# Calculated shear modulus, minimum optical phonon frequency, maximum zone-centre phonon frequency without LO shift and mean nearest-neighbour distance, crystals that contain magnesium

The following table holds shear modulus, minimum optical phonon frequency, maximum zone-centre phonon frequency without LO shift and mean nearest-neighbour distance of 14 crystals that contain magnesium, as computed with SevenNet-0 in SevenNet.

```json
[
  {"crystal": "Mg3TeS2 (P3m1)", "shear modulus (GPa)": 17, "min. optical phonon at Γ (cm⁻¹)": 54.62, "max. phonon at Γ, no LO shift (cm⁻¹)": 346, "mean nearest-neighbour distance (Å)": 2.5222},
  {"crystal": "MgWO4 (Cmcm)", "shear modulus (GPa)": 33, "min. optical phonon at Γ (cm⁻¹)": 79.97, "max. phonon at Γ, no LO shift (cm⁻¹)": 922, "mean nearest-neighbour distance (Å)": 1.8542},
  {"crystal": "MgZnIn4O8 (F-43m)", "shear modulus (GPa)": 48, "min. optical phonon at Γ (cm⁻¹)": 70.51, "max. phonon at Γ, no LO shift (cm⁻¹)": 560, "mean nearest-neighbour distance (Å)": 2.0991},
  {"crystal": "Mg2CdCu (Heusler)", "shear modulus (GPa)": 10, "min. optical phonon at Γ (cm⁻¹)": 61.27, "max. phonon at Γ, no LO shift (cm⁻¹)": 208, "mean nearest-neighbour distance (Å)": 2.8754},
  {"crystal": "MgZnCd3Te5 (R3m)", "shear modulus (GPa)": 11, "min. optical phonon at Γ (cm⁻¹)": 21.36, "max. phonon at Γ, no LO shift (cm⁻¹)": 252, "mean nearest-neighbour distance (Å)": 2.7953},
  {"crystal": "MgZrAl2O6 (P4/mmm)", "shear modulus (GPa)": 105, "min. optical phonon at Γ (cm⁻¹)": -233.06, "max. phonon at Γ, no LO shift (cm⁻¹)": 872, "mean nearest-neighbour distance (Å)": 1.9726},
  {"crystal": "MgZnF4 (Cmmm)", "shear modulus (GPa)": 39, "min. optical phonon at Γ (cm⁻¹)": 80.33, "max. phonon at Γ, no LO shift (cm⁻¹)": 484, "mean nearest-neighbour distance (Å)": 2.0278},
  {"crystal": "Mg3In (Cu3Au type)", "shear modulus (GPa)": 7, "min. optical phonon at Γ (cm⁻¹)": 101.93, "max. phonon at Γ, no LO shift (cm⁻¹)": 206, "mean nearest-neighbour distance (Å)": 3.1846},
  {"crystal": "Mg2HfTiO6 (P4/mmm)", "shear modulus (GPa)": 72, "min. optical phonon at Γ (cm⁻¹)": -293.00, "max. phonon at Γ, no LO shift (cm⁻¹)": 920, "mean nearest-neighbour distance (Å)": 2.1152},
  {"crystal": "MgHf2O5 (Cmcm)", "shear modulus (GPa)": 59, "min. optical phonon at Γ (cm⁻¹)": 62.33, "max. phonon at Γ, no LO shift (cm⁻¹)": 689, "mean nearest-neighbour distance (Å)": 2.0288},
  {"crystal": "Mg10AlBi (C2)", "shear modulus (GPa)": 8, "min. optical phonon at Γ (cm⁻¹)": 45.85, "max. phonon at Γ, no LO shift (cm⁻¹)": 214, "mean nearest-neighbour distance (Å)": 3.1032},
  {"crystal": "MgZn5Cd2Te8 (P3m1)", "shear modulus (GPa)": 13, "min. optical phonon at Γ (cm⁻¹)": 14.40, "max. phonon at Γ, no LO shift (cm⁻¹)": 262, "mean nearest-neighbour distance (Å)": 2.7186},
  {"crystal": "La6MgInC2 (P4/mmm)", "shear modulus (GPa)": 19, "min. optical phonon at Γ (cm⁻¹)": 38.70, "max. phonon at Γ, no LO shift (cm⁻¹)": 347, "mean nearest-neighbour distance (Å)": 2.8425},
  {"crystal": "MgMnO2 (P3m1)", "shear modulus (GPa)": 33, "min. optical phonon at Γ (cm⁻¹)": 51.53, "max. phonon at Γ, no LO shift (cm⁻¹)": 542, "mean nearest-neighbour distance (Å)": 2.0320}
]
```

Comparing the minimum optical phonon frequency with the shear modulus across the table reveals no clear pattern.

In the phonon table, a minus sign marks an imaginary frequency. Such a frequency shows that the crystal is not stable in the form given here.